For 12 films with (100) faces that contain carbon, I calculated electron affinity, minimum direct gap and ionisation energy with PBEsol in VASP, and the table collects them.

```
crystal	crystal structure	film	electron affinity (eV)	minimum direct gap (eV)	ionisation energy (eV)
BaCO3(100)	C2/m	6.7 Å	1.481	3.9	5.382
Si2CN4(100)	Aea2	8.3 Å	2.948	3.7	6.550
Sr2CN2Cl2(100)	C2/m	9.5 Å	1.167	3.6	4.694
KLaC2O6(100)	Pmn2_1	10.2 Å	2.315	3.6	5.873
KC(100)	Immm	7.0 Å	0.933	3.1	3.855
RbAsC2N2(100)	–	9 Å, As at the surface	2.401	2.3	4.699
Si3Ge2C(100)	Imm2	3.6 Å	4.261	1.3	5.048
Si4SnC(100)	Imm2	3.6 Å	4.029	1.2	5.079
Ge5C(100)	I-4m2	3.7 Å, H-capped	3.706	0.5	4.239
Zr4P4C(100)	I4/mmm	4.6 Å	3.791	0.5	4.303
Si5Ge2C3(100)	C2	11.4 Å	4.282	0.5	4.579
Si5C(100)	I-4m2	5.3 Å, H-capped	3.902	0.2	4.095
```

Crystals with a larger electron affinity mostly have a smaller minimum direct gap, though not in every case. Si2CN4(100) goes against this: its electron affinity is larger than that of KC(100) (2.948 eV against 0.933 eV), yet its minimum direct gap is larger, 3.7 eV against 3.1 eV.